Calculations with PBEsol in the unnamed code provided the longitudinal speed of sound, elastic constant C33, elastic constant C44 and volume per atom of 10 crystals that contain zinc, which are summarized in the table below.

```
crystal	longitudinal speed of sound (km/s)	C33 (GPa)	C44 (GPa)	volume per atom (Å³)
NaZnP (P4/nmm)	4.9	78.43	26.28	18.335
Zn2SeO (P-4m2)	4.8	98.25	35.53	16.224
Zr6ZnSb2 (P-62m)	5.3	166.10	76.32	21.254
Zn3HgSeS3 (P3m1)	4.3	129.26	23.27	21.423
ZnBeTe2 (I-42d)	4.2	82.31	40.16	24.761
Zn2Hg2TeS3 (P3m1)	3.5	112.26	14.21	24.152
Zn3CdSiSnO8 (R3m)	5.7	218.12	31.54	11.181
Mg2Zn5Te6S (R3m)	3.8	89.38	13.70	28.030
MgHf2ZnO6 (R3)	5.6	225.61	49.53	11.441
ZnPdRuPb (P4mm)	4.1	207.71	41.93	16.044
```

Of all entries, Zn3CdSiSnO8 shows the smallest volume per atom, 11.181 Å³, and Mg2Zn5Te6S the largest, 28.030 Å³. When the crystals are compared pairwise, the one with the higher longitudinal speed of sound mostly has the smaller volume per atom. An exception is found in Zr6ZnSb2 and ZnPdRuPb. The longitudinal speed of sound is 5.3 km/s for Zr6ZnSb2 and 4.1 km/s for ZnPdRuPb, so Zr6ZnSb2 has the higher longitudinal speed of sound, while its volume per atom, 21.254 Å³, is larger than that of ZnPdRuPb, 16.044 Å³.